This entry gives distance to the site's neighbours and change in volume per atom for 8 point defects in crystals that contain indium. The values come from GFN1-xTB calculations in tblite.

| crystal | crystal structure | defect | mean distance to neighbours (Å) | change in volume (%) |
|---|---|---|---|---|
| InAs | I-4m2 | 25% S, −1% biaxial strain in the (001) plane | 2.609 | 1.342 |
| Ga3InAs4 | Amm2 | Sn-doped, cell of 32 atoms | 2.667 | -0.156 |
| AlGaIn2P4 | Cm | 25% Si, −2% biaxial strain in the (001) plane | 2.263 | -1.053 |
| GaIn5P6 | P3m1 | 6.67% Sn | 2.521 | -0.279 |
| AlIn2P3 | P3m1 | 25% Hg | 2.587 | -0.916 |
| Al2Ga2InAs5 | R3m | 25% Si | 2.371 | -0.753 |
| AlGa2In2P5 | Cm | Mg-doped, cell of 30 atoms | 2.485 | -0.609 |
| Al2GaInP4 | P-42m | Sn-doped, cell of 32 atoms | 2.579 | 0.173 |

There is a tendency here. Crystals with a larger distance to the site's neighbours usually have a larger change in volume per atom. An example that breaks the trend is AlIn2P3 with 25% Hg, whose distance to the site's neighbours of 2.587 Å is larger than the 2.521 Å of GaIn5P6 with 6.67% Sn, but whose change in volume per atom of -0.916 % is smaller than the -0.279 % of GaIn5P6 with 6.67% Sn. Mean change in volume per atom: -0.632 % for the 5 crystals that contain aluminium, 0.302 % for the rest.